## Crystals that contain tin, calculated formation energy, shear modulus and Debye temperature

For 8 crystals that contain tin, UPET 0.3.1 calculations at the PET-MAD-S 1.6 level give the formation energy, shear modulus and Debye temperature shown below.

| crystal | formation energy (eV/atom) | shear modulus (GPa) | elastic Debye temperature (K) |
|---|---|---|---|
| MgSnAsP (I2_12_12_1) | -0.40 | 23.9 | 276.4 |
| SnTe (rock salt) | -0.28 | 20.1 | 185.7 |
| InCu2Pd2SnBi2 (P3m1) | -0.17 | 24.5 | 191.9 |
| CdHg2SnS4 (Pmmm) | -0.35 | 23.2 | 214.1 |
| Sn3PbF8 (Pm-3m) | -2.38 | 21.8 | 251.6 |
| CdSnBi2 (I-42d) | 0.04 | 14.3 | 141.3 |
| ZnAg6Sn (Pmm2) | 0.01 | 23.0 | 197.6 |
| Hg2Sn2Te3Se (C2/m) | -0.21 | 16.0 | 155.2 |

By and large, the crystals with the higher formation energy are those with the lower Debye temperature. Against this tendency, the formation energy of ZnAg6Sn exceeds that of SnTe (0.01 eV/atom against -0.28 eV/atom), while its Debye temperature is higher: 197.6 K against 185.7 K. Formation energy ranges from -2.38 eV/atom for Sn3PbF8 to 0.04 eV/atom for CdSnBi2.